Data set: band gaps of crystals of space group Pmn2_1 that contain tin

For 10 crystals of space group Pmn2_1 that contain tin, we report the band gaps as obtained from calculations with PBE, run in CP2K 2026.2. The calculations start from crystal structures that had previously been relaxed with PBEsol. No calculation is needed for the mean atomic mass, which is obtained from the composition given by the formula.

| crystal | mean atomic mass (u) | band gap (eV) |
|---|---|---|
| Cu2AgSn | 88.4 | 0.000 |
| ScTaSn2 | 115.8 | 0.000 |
| CoAgSn2 | 101.1 | 0.000 |
| CuAgPdSn | 99.1 | 0.000 |
| NiPdSn2 | 100.6 | 0.000 |
| OsSnS | 113.7 | 0.536 |
| WSnO5 | 54.6 | 0.713 |
| MgCdSn2O6 | 47.0 | 1.543 |
| SnSiO4 | 35.1 | 1.930 |
| HfSnO4 | 60.2 | 2.342 |

Looking at the mean atomic mass and the band gap side by side, one tends to fall as the other rises: a higher mean atomic mass mostly comes with a smaller band gap. An example that runs the other way is OsSnS, whose mean atomic mass of 113.7 u is higher than the 88.4 u of Cu2AgSn, while its band gap, 0.536 eV, is larger than the 0.000 eV found for Cu2AgSn. The crystals HfSnO4 and MgCdSn2O6 likewise depart from the tendency. Although HfSnO4 has the higher mean atomic mass of the two, 60.2 u against 47.0 u for MgCdSn2O6, it shows the larger band gap, 2.342 eV against 1.543 eV.